# Crystals of two elements: heat capacity at 300 K and elastic constant C12

Listed below are 12 crystals of two elements together with their heat capacity at 300 K and elastic constant C12. All values were calculated with PET-OMAD-S using UPET 0.3.1.

\begin{tabular}{lrrr}
\hline
crystal & structure & isobaric heat capacity at 300 K (J/(K·mol of atoms)) & C12 (GPa) \\
\hline
AlAg & R-3m & 24.3 & 78 \\
NaI & rock salt & 26.2 & 6 \\
SiS2 & P3\_221 & 21.3 & 25 \\
TiAs & NiAs type & 23.5 & 57 \\
NbGa3 & I4/mmm & 24.5 & 122 \\
WMo2 & I4/mmm & 23.6 & 191 \\
Ni3Se2 & R32 & 23.6 & 110 \\
CaS & rock salt & 23.4 & 25 \\
BP & zinc blende & 15.1 & 89 \\
PdTe & NiAs type & 25.0 & 103 \\
Hf2Cd & I4/mmm & 26.2 & 29 \\
TaSi2 & P6\_222 & 22.1 & 71 \\
\hline
\end{tabular}

The highest elastic constant C12 in the table is found for WMo2 (191 GPa), the lowest for NaI (6 GPa). No clear relation between elastic constant C12 and heat capacity at 300 K is seen in this table.